Calculated density and minimum direct gap of crystals that contain tellurium

Using GPAW 26.7.0 with PBEsol, I obtained density and minimum direct gap for 10 crystals that contain tellurium. These are listed in the table. The mean atomic mass is not a result of the calculations. It follows directly from the formula.

\begin{tabular}{lrrr}
\hline
crystal & mean atomic mass (u) & density (g/cm³) & minimum direct gap (eV) \\
\hline
Rb2Te (antifluorite) & 99.51 & 3.3 & 2.1 \\
Rb2TeBr6 (Fm-3m) & 86.44 & 4.2 & 2.1 \\
BaAl2Te4 (I422) & 100.24 & 4.9 & 1.6 \\
W2TeO9 (Cmmm) & 53.27 & 6.0 & 1.4 \\
NaBiTe2 (R3m) & 121.79 & 5.1 & 1.2 \\
Zn3TeSeS (Imm2) & 72.46 & 5.2 & 1.1 \\
MgPb3Te2Se2 (P3m1) & 132.38 & 5.9 & 1.0 \\
Zn4HgTe5 (I-4) & 110.01 & 6.3 & 0.8 \\
HgPb2Te2S (P3m1) & 150.38 & 6.6 & 0.6 \\
PbTe (rock salt) & 167.40 & 8.4 & 0.6 \\
\hline
\end{tabular}

Of all the crystals, PbTe has the highest density, at 8.4 g/cm³, and Rb2Te has the lowest, at 3.3 g/cm³. Sorting by density shows a tendency: the crystals with a higher density mostly have a smaller minimum direct gap. An exception is W2TeO9: its density (6.0 g/cm³) is higher than that of Zn3TeSeS (5.2 g/cm³), yet its minimum direct gap (1.4 eV) is larger than that of Zn3TeSeS (1.1 eV). The mean density is 7.0 g/cm³ for the 3 crystals that contain lead and 5.0 g/cm³ for those that do not.